Films with (111) faces: density of states near the Fermi level and mean nearest-neighbour distance

For 11 films with (111) faces, the density of states near the Fermi level and mean nearest-neighbour distance given below were calculated with PBEsol using VASP 6.6.1.

```json
[
  {"crystal": "Au(111)", "crystal structure": "–", "film": "12 Å, Au at the surface", "DOS within 0.2 eV of the Fermi level (states/eV per atom)": 0.3, "mean nearest-neighbour distance (Å)": 2.884},
  {"crystal": "Rh2P(111)", "crystal structure": "antifluorite", "film": "12.7 Å", "DOS within 0.2 eV of the Fermi level (states/eV per atom)": 0.5, "mean nearest-neighbour distance (Å)": 2.363},
  {"crystal": "TiPt3(111)", "crystal structure": "Cu3Au type", "film": "9.0 Å", "DOS within 0.2 eV of the Fermi level (states/eV per atom)": 0.5, "mean nearest-neighbour distance (Å)": 2.626},
  {"crystal": "FeNi3(111)", "crystal structure": "Cu3Au type", "film": "8.1 Å", "DOS within 0.2 eV of the Fermi level (states/eV per atom)": 0.8, "mean nearest-neighbour distance (Å)": 2.413},
  {"crystal": "FeCo3(111)", "crystal structure": "Cu3Au type", "film": "8.0 Å", "DOS within 0.2 eV of the Fermi level (states/eV per atom)": 1.0, "mean nearest-neighbour distance (Å)": 2.421},
  {"crystal": "GaNi3(111)", "crystal structure": "Cu3Au type", "film": "6.1 Å", "DOS within 0.2 eV of the Fermi level (states/eV per atom)": 1.1, "mean nearest-neighbour distance (Å)": 2.453},
  {"crystal": "VZn3(111)", "crystal structure": "Cu3Au type", "film": "4.3 Å", "DOS within 0.2 eV of the Fermi level (states/eV per atom)": 1.2, "mean nearest-neighbour distance (Å)": 2.497},
  {"crystal": "MnNi3(111)", "crystal structure": "Cu3Au type", "film": "8.1 Å", "DOS within 0.2 eV of the Fermi level (states/eV per atom)": 1.2, "mean nearest-neighbour distance (Å)": 2.446},
  {"crystal": "Fe9Pt5Ru6(111)", "crystal structure": "–", "film": "11 Å, Ru at the surface", "DOS within 0.2 eV of the Fermi level (states/eV per atom)": 1.4, "mean nearest-neighbour distance (Å)": 2.531},
  {"crystal": "Ni(111)", "crystal structure": "–", "film": "10 Å, Ni at the surface", "DOS within 0.2 eV of the Fermi level (states/eV per atom)": 1.7, "mean nearest-neighbour distance (Å)": 2.430},
  {"crystal": "Pd(111)", "crystal structure": "–", "film": "11 Å, Pd at the surface", "DOS within 0.2 eV of the Fermi level (states/eV per atom)": 2.2, "mean nearest-neighbour distance (Å)": 2.732}
]
```

Density of states near the Fermi level and mean nearest-neighbour distance are not clearly related in these crystals. Pd(111) has the highest density of states near the Fermi level in the table, at 2.2 states/eV per atom, and Au(111) the lowest, at 0.3 states/eV per atom.